The table lists the formation energy and mean nearest-neighbour distance of 10 crystals that contain titanium, calculated with MACE-MPA-0 in MACE 0.3.16.

| crystal | structure | formation energy (eV/atom) | mean nearest-neighbour distance (Å) |
|---|---|---|---|
| TiAu | Pmma | -0.366 | 2.8404 |
| TiTa3Zn2Si2 | Fmm2 | -0.200 | 2.7392 |
| Zr2TiSe6 | P-3m1 | -1.002 | 2.6859 |
| TiRuSb | half-Heusler | -0.510 | 2.6549 |
| TiGe | P6_3/mmc | -0.125 | 2.5282 |
| Hf2Ti2CrN5 | Imm2 | -1.511 | 2.1393 |
| Ti3V2MoN6 | Pmm2 | -1.269 | 2.0861 |
| Ti3Cr3C2N4 | P3m1 | -0.886 | 2.0336 |
| LiTi2O4 | Imm2 | -2.954 | 1.9664 |
| TiSi3O8 | Cmmm | -2.839 | 1.8034 |

Where the formation energy was higher, the mean nearest-neighbour distance was usually larger too. One exception was TiGe: its formation energy was higher than that of TiAu (-0.125 eV/atom against -0.366 eV/atom), yet its mean nearest-neighbour distance was smaller (2.5282 Å against 2.8404 Å). Ti3Cr3C2N4 and Hf2Ti2CrN5 likewise departed from the tendency. With -0.886 eV/atom, Ti3Cr3C2N4 had a higher formation energy than Hf2Ti2CrN5, which had -1.511 eV/atom, but the mean nearest-neighbour distance of Ti3Cr3C2N4 (2.0336 Å) was smaller than that of Hf2Ti2CrN5 (2.1393 Å). At the top of the range in formation energy stood TiGe with -0.125 eV/atom, and at the bottom LiTi2O4 with -2.954 eV/atom. These results did not establish that all the crystals can be made, and some of them exist only on paper.